The table below lists the maximum atomic spin moment and density of states near the Fermi level of 10 point defects in crystals that contain titanium, as calculated with PBEsol in GPAW.

| crystal | crystal structure | defect | max. spin moment of an atom (μB) | DOS within 0.4 eV of the Fermi level (states/eV per atom) |
|---|---|---|---|---|
| HfTiC2 | P4/mmm | 12.5% Mn | 2.34 | 0.18 |
| SrTiCuH6 | F-43m | Ti-on-Sr antisite, cell of 36 atoms | 1.59 | 0.32 |
| TiHClO | Pmm2 | 12.5% Te | 0.81 | 0.47 |
| Ti2CrN3 | P-3m1 | N vacancy (next to 3 Cr and 3 Ti), cell of 23 atoms | 2.04 | 0.53 |
| TiFeH2 | Cmmm | 25% Al | 1.12 | 0.56 |
| TiVTe4 | – | Bi-doped, sheet, cell of 36 atoms | 1.29 | 0.64 |
| MgTiCo6C2 | P4/mmm | C vacancy, cell of 39 atoms | 0.50 | 0.66 |
| Ti3AlCu6 | Amm2 | 8.33% Co | 0.00 | 0.68 |
| TiTaCoRu | P4mm | 25% Ni | 1.02 | 0.87 |
| Ti3Al4Co | P3m1 | Co-on-Ti antisite (site 2 of 3), cell of 32 atoms | 0.68 | 0.90 |

Crystals with a higher density of states near the Fermi level tend, on the whole, to have a smaller maximum atomic spin moment. An exception is Bi-doped TiVTe4 compared with TiHClO with 12.5% Te: its density of states near the Fermi level is higher, 0.64 states/eV per atom against 0.47 states/eV per atom, yet its maximum atomic spin moment, 1.29 μB, is larger than the 0.81 μB of TiHClO with 12.5% Te.